Listed below are 11 crystals that contain chlorine with their refractive index, formation energy and volume per atom, all calculated in the unnamed plane-wave code with PBE+D3(BJ).

| crystal | long-wavelength refractive index | formation energy (eV/atom) | volume per atom (Å³) |
|---|---|---|---|
| Ca3MgCl8 (C2/m) | 1.68 | -2.40 | 26.2 |
| CaMg3Cl8 (C2/m) | 1.69 | -2.13 | 23.5 |
| CdCl2 (P-4m2) | 1.78 | -1.13 | 28.6 |
| HfCl4 (C2/c) | 1.80 | -1.95 | 27.5 |
| NbCl5 (P2_1/c) | 1.82 | -1.33 | 29.6 |
| CdCl2 (R-3m) | 1.86 | -1.21 | 25.2 |
| CdCl2 (CdI2 type) | 1.87 | -1.21 | 25.1 |
| Sc2Br3Cl3 (R3) | 1.95 | -2.12 | 28.0 |
| Cd3Br5Cl (Cm) | 2.00 | -1.09 | 28.5 |
| CdCl2 (fluorite) | 2.09 | -1.01 | 23.0 |
| Au2BrCl (I4_1md) | 2.37 | -0.18 | 26.3 |

Of the crystals listed, Au2BrCl has the highest refractive index, at 2.37, and Ca3MgCl8 the lowest, at 1.68. As a rule, the formation energy is higher where the refractive index is higher, with some exceptions. Sc2Br3Cl3 has a higher refractive index than CdCl2 (P-4m2) (1.95 against 1.78). Its formation energy, at -2.12 eV/atom, is nevertheless lower than the -1.13 eV/atom of CdCl2 (P-4m2). The 3 crystals that contain bromine have a mean refractive index of 2.11. The others average 1.82.